The 15 films with (100) faces in the table below were calculated with SevenNet-0 in SevenNet, and for each we give the surface energy and mean nearest-neighbour distance.

```
crystal,crystal structure,film,surface energy (J/m²),mean nearest-neighbour distance (Å)
ZrCoBC(100),P4/nmm,10.1 Å,2.22,1.8406
TaAlO4(100),C2/m,11.6 Å,1.33,1.8742
ZrTiO4(100),I-4m2,5.8 Å,0.60,1.9120
RuO2(100),rutile,8.9 Å,1.40,1.9294
TiSnO4(100),I-4m2,7.6 Å,0.57,1.9323
TiNbO4(100),Cmmm,9.9 Å,0.94,1.9514
CaLaAlO4(100),I4mm,9.3 Å,1.17,2.0242
Sr2FeCuSO3(100),P4/nmm,3.8 Å,0.64,2.1443
VNi3(100),I4/mmm,7.0 Å,2.32,2.4148
PtIrGe2(100),Pmn2_1,7.4 Å,0.99,2.4270
ZrNiSi2(100),Pmn2_1,5.8 Å,1.17,2.4508
AlCu3(100),Pmmn,8.5 Å,1.16,2.5615
YCuAs2(100),P4/nmm,7.7 Å,0.74,2.5722
TaV(100),P2_1/m,5.5 Å,3.06,2.5968
Mg4HgTe5(100),I-4,15.3 Å,0.45,2.7703
```

At the top end of the mean nearest-neighbour distance values sits Mg4HgTe5(100) with 2.7703 Å. At the bottom end is ZrCoBC(100) with 1.8406 Å. We find no clear relation between the mean nearest-neighbour distance and the surface energy in this table. Although their mean nearest-neighbour distance is nearly identical, 2.4148 Å for VNi3(100) and 2.4508 Å for ZrNiSi2(100), the two differ clearly in surface energy, with 2.32 J/m² and 1.17 J/m².